Computed lattice parameter b and formation energy of crystals of space group P2/m

Calculations with PBE+D3 in CP2K supplied the lattice parameter b and formation energy shown here for 8 crystals of space group P2/m. Only the formula is needed for the mean atomic mass, so it is not a result of the calculations.

| crystal | b (Å) | formation energy (eV/atom) | mean atomic mass (u) |
|---|---|---|---|
| GeSn3Se8 | 3.8247 | -0.263 | 88.38 |
| GaAgH4O4 | 3.1908 | -0.994 | 24.56 |
| GeSn3S8 | 3.6431 | -0.361 | 57.10 |
| GeSn3Te8 | 4.3417 | -0.109 | 120.80 |
| Ca4SnPbO8 | 3.3568 | -2.313 | 43.87 |
| CaMgCd2Cl8 | 3.8963 | -1.705 | 47.73 |
| LiGaH4O4 | 3.1560 | -1.388 | 14.47 |
| Si3GeO8 | 2.7462 | -2.374 | 23.74 |

Across the table, formation energy mostly increases along with mean atomic mass, so a higher mean atomic mass tends to mean a higher formation energy. For Ca4SnPbO8 (mean atomic mass 43.87 u, formation energy -2.313 eV/atom) and LiGaH4O4 (mean atomic mass 14.47 u, formation energy -1.388 eV/atom), the tendency fails: the higher mean atomic mass belongs to Ca4SnPbO8, yet its formation energy is lower.

The comparison of CaMgCd2Cl8 with GaAgH4O4 runs against the tendency too: mean atomic mass is 47.73 u for CaMgCd2Cl8 and 24.56 u for GaAgH4O4, so CaMgCd2Cl8 has the higher mean atomic mass, but formation energy is -1.705 eV/atom for CaMgCd2Cl8 and -0.994 eV/atom for GaAgH4O4, which makes it lower for CaMgCd2Cl8. Values of formation energy range from -2.374 eV/atom for Si3GeO8 up to -0.109 eV/atom for GeSn3Te8.